# Calculated net spin moment per atom and degree of spin polarisation near the Fermi level of crystals of three elements

Using LDA as implemented in CP2K, we computed the net spin moment per atom and degree of spin polarisation near the Fermi level of 10 crystals of three elements. The table below summarizes these values. The calculations start from structures that had already been relaxed with PBEsol. Unlike the other columns, the mean atomic mass comes from the formula rather than from the calculations.

| crystal | net moment per atom (μB) | mean atomic mass (u) | degree of spin polarisation (%) |
|---|---|---|---|
| CrAlCo2 (Heusler) | 0.750 | 49.21 | 98.4 |
| Zn3CuO4 (Cm) | 0.125 | 40.46 | 93.4 |
| MgFeO2 (P4/mmm) | 0.743 | 28.04 | 59.0 |
| Mn3Cu5Ag2 (P4/mmm) | 1.113 | 69.83 | 49.5 |
| TiIn3O6 (R3) | 0.048 | 48.83 | 38.6 |
| FeCuSe2 (R-3m) | 0.718 | 69.33 | 23.0 |
| V3P2Se3 (P-62m) | 0.258 | 56.46 | 17.1 |
| ScVCu2 (P4/mmm) | 0.399 | 55.75 | 13.6 |
| Mn2ZnS3 (Immm) | 1.481 | 45.24 | 13.1 |
| MnCrP2 (Pnnm) | 0.154 | 42.22 | 2.3 |

Of all the entries, CrAlCo2 reaches the highest degree of spin polarisation near the Fermi level, 98.4 %, whereas MnCrP2 shows the lowest, 2.3 %. The mean atomic mass does not follow the degree of spin polarisation near the Fermi level in any evident way across this set. For the 3 crystals that contain oxygen, the mean degree of spin polarisation near the Fermi level comes to 63.7 %, against 31.0 % for all others.